**Calculated maximum gap near the Fermi level and substitution energy of point defects in crystals that contain antimony**

Each row of the table belongs to one of 7 point defects in crystals that contain antimony and gives maximum gap near the Fermi level and substitution energy, calculated with r2SCAN in GPAW.

```
crystal     crystal structure                             defect  max. gap near the Fermi level (eV)  substitution energy (eV)
AlInSbAs                  R3m         Ga-doped, cell of 28 atoms                                 0.4                      0.16
GaAlSb2                    Pm         In-doped, cell of 24 atoms                                 0.8                      0.09
AlGaSbAs                  R3m         Se-doped, cell of 28 atoms                                 1.0                      0.02
BiSb3Te3S3                  –  Mg-doped, sheet, cell of 20 atoms                                 0.9                     -1.67
GaSb              zinc blende         Hg-doped, cell of 32 atoms                                 0.3                      0.90
Al2GaSb3                I-4m2         Se-doped, cell of 30 atoms                                 1.0                      0.15
AlGa3SbAs3               Amm2         Cd-doped, cell of 32 atoms                                 0.7                      1.08
```

In most cases, the substitution energy is lower where the maximum gap near the Fermi level is larger. Se-doped Al2GaSb3 runs against this: its maximum gap near the Fermi level is larger than that of Mg-doped BiSb3Te3S3 (1.0 eV against 0.9 eV), yet its substitution energy, 0.15 eV, is higher than the -1.67 eV of Mg-doped BiSb3Te3S3. All defects here are neutral. Their energies refer to atoms exchanged with the pure elements.